Table of shear modulus and elastic constant C12 for crystals that contain bromine

We calculated the shear modulus and elastic constant C12 of 7 crystals that contain bromine with SevenNet-0, using SevenNet. The table collects the results.

```
crystal	shear modulus (GPa)	C12 (GPa)
Tl2PBr (P4/mmm)	7.5	28.0
CsTlBr3 (cubic perovskite)	7.1	8.7
K2IBr (P4/mmm)	5.2	5.5
Rb2IBr (P4/mmm)	5.5	5.4
Cs2IBr (P4/mmm)	3.1	3.5
Ag3Br2F (P-3m1)	5.9	47.9
Na5Br4F (I4/mmm)	9.7	21.4
```

The elastic constant C12 ranges from 3.5 GPa for Cs2IBr up to 47.9 GPa for Ag3Br2F. Crystals with a higher shear modulus mostly have a higher elastic constant C12 too. Compare Na5Br4F and Ag3Br2F. The shear modulus of Na5Br4F is higher, 9.7 GPa against 5.9 GPa, but its elastic constant C12 is lower: 21.4 GPa against 47.9 GPa. K2IBr 5.5 GPa, Rb2IBr 5.4 GPa, Cs2IBr 3.5 GPa. Going down the group, the elastic constant C12 falls at each step. Averaged over the 3 crystals that contain iodine, the elastic constant C12 is 4.8 GPa. Over the remaining ones it is 26.5 GPa.